Maximum atomic spin moment and Fermi velocity for crystals of three elements: calculated values

Here we have 6 crystals of three elements. Their maximum atomic spin moment and Fermi velocity were computed with RPBE, using VASP. Before these calculations, the crystal structures were relaxed with a different method, PBE.

```json
[
  {"crystal": "MnZnPd2", "structure": "Pmmm", "max. spin moment of an atom (μB)": 3.92, "mean Fermi velocity (×10⁵ m/s)": 6.4},
  {"crystal": "MnAlAu2", "structure": "Heusler", "max. spin moment of an atom (μB)": 3.80, "mean Fermi velocity (×10⁵ m/s)": 8.0},
  {"crystal": "MnFeTe2", "structure": "P-3m1", "max. spin moment of an atom (μB)": 3.70, "mean Fermi velocity (×10⁵ m/s)": 3.6},
  {"crystal": "Co2PdPt", "structure": "Pmmm", "max. spin moment of an atom (μB)": 1.94, "mean Fermi velocity (×10⁵ m/s)": 2.9},
  {"crystal": "Zn2CoMo", "structure": "P4/mmm", "max. spin moment of an atom (μB)": 1.55, "mean Fermi velocity (×10⁵ m/s)": 2.7},
  {"crystal": "InCoCu", "structure": "P3m1", "max. spin moment of an atom (μB)": 1.25, "mean Fermi velocity (×10⁵ m/s)": 2.9}
]
```

The Fermi velocity and the maximum atomic spin moment tend to go up together: where the Fermi velocity is higher, the maximum atomic spin moment is mostly larger as well. Look at MnAlAu2 and MnZnPd2 to see that the rule is not strict: MnAlAu2 has a higher Fermi velocity (8.0 ×10⁵ m/s against 6.4 ×10⁵ m/s), but a smaller maximum atomic spin moment (3.80 μB against 3.92 μB). The 3 crystals that contain manganese have a mean maximum atomic spin moment of 3.81 μB, and the others one of 1.58 μB. The maximum atomic spin moment runs from 1.25 μB for InCoCu up to 3.92 μB for MnZnPd2.